For 12 crystals of space group R3 I computed degree of spin polarisation near the Fermi level, band gap and density at the PBEsol level in GPAW 26.7.0. The table gives the values. The mean atomic mass is given by the formula and was not part of the calculations.

| crystal | degree of spin polarisation (%) | mean atomic mass (u) | band gap (eV) | density (g/cm³) |
|---|---|---|---|---|
| MnCo3Sn3Pb | 49.72 | 99.38 | 0.000 | 10.31 |
| MnCo3Ge3Pb | 55.29 | 82.10 | 0.000 | 9.96 |
| Fe3RuSn4 | 67.52 | 92.93 | 0.000 | 9.65 |
| FeNiBi2O6 | 97.39 | 62.85 | 0.000 | 9.19 |
| GaCo4Ge3 | 51.56 | 65.42 | 0.000 | 9.04 |
| Cr3ReSi4 | 3.15 | 56.82 | 0.000 | 7.68 |
| Al2RuBiO6 | 92.30 | 46.00 | 0.000 | 7.28 |
| MnFe2BiO6 | 91.02 | 47.16 | 0.000 | 6.90 |
| Cr3FeSi4 | 7.38 | 40.52 | 0.000 | 5.79 |
| MnCr3Si4 | 10.05 | 40.41 | 0.000 | 5.72 |
| Fe3SO6 | 74.62 | 29.56 | 0.000 | 4.20 |
| NbCr2AlS6 | 58.64 | 41.62 | 0.000 | 4.06 |

The largest value of density in this set, 10.31 g/cm³, is that of MnCo3Sn3Pb. The smallest, 4.06 g/cm³, is that of NbCr2AlS6. On the whole, a higher mean atomic mass goes with a higher density in this table. An exception is NbCr2AlS6: its mean atomic mass (41.62 u) is higher than that of MnCr3Si4 (40.41 u), yet its density (4.06 g/cm³) is lower than that of MnCr3Si4 (5.72 g/cm³). Although the atoms of NbCr2AlS6 are heavier than those of MnCr3Si4, NbCr2AlS6 is the less dense of the two. This follows from the volume per atom, which is 17.02 Å³ for NbCr2AlS6 and 11.72 Å³ for MnCr3Si4. Since density is mean atomic mass over that volume, the extra room outweighs the extra mass. Averaged over the 3 crystals that contain cobalt, the density is 9.77 g/cm³, against 6.72 g/cm³ for the remaining ones. These calculations do not show whether all of these crystals can be made, and some of them exist only on paper.